The table below lists 9 crystals of four elements with their bulk modulus, Debye temperature, mean nearest-neighbour distance and heat capacity at 300 K. All values were calculated with PET-OMAD-S in UPET.

```
crystal,bulk modulus (GPa),elastic Debye temperature (K),mean nearest-neighbour distance (Å),isobaric heat capacity at 300 K (J/(K·mol of atoms))
Li4Al4SiGe3 (P-43m),59,491.5,2.56,22.08
Lu2VAsO8 (I-4m2),109,406.0,1.81,19.17
La4SeSO4 (C2/m),98,310.2,2.53,23.08
BaMo2PbO8 (I-4),65,253.5,1.92,20.12
K2Li2SeS (Imma),26,299.2,2.76,23.70
K2HgSnTe4 (I-42m),19,128.2,3.00,25.17
Cs2NaScF6 (Fm-3m),38,279.3,2.28,23.81
Mg2AgPdSb2 (P-4m2),69,238.8,2.73,24.47
AlCu3Rh2O6 (C2/m),177,441.8,1.87,18.56
```

In most cases, the crystal with the higher heat capacity at 300 K also has the larger mean nearest-neighbour distance. Cs2NaScF6 and Li4Al4SiGe3 go against this tendency. With a heat capacity at 300 K of 23.81 J/(K·mol of atoms), Cs2NaScF6 is above Li4Al4SiGe3 (22.08 J/(K·mol of atoms)), while the mean nearest-neighbour distance of Cs2NaScF6, 2.28 Å, is smaller than that of Li4Al4SiGe3, 2.56 Å.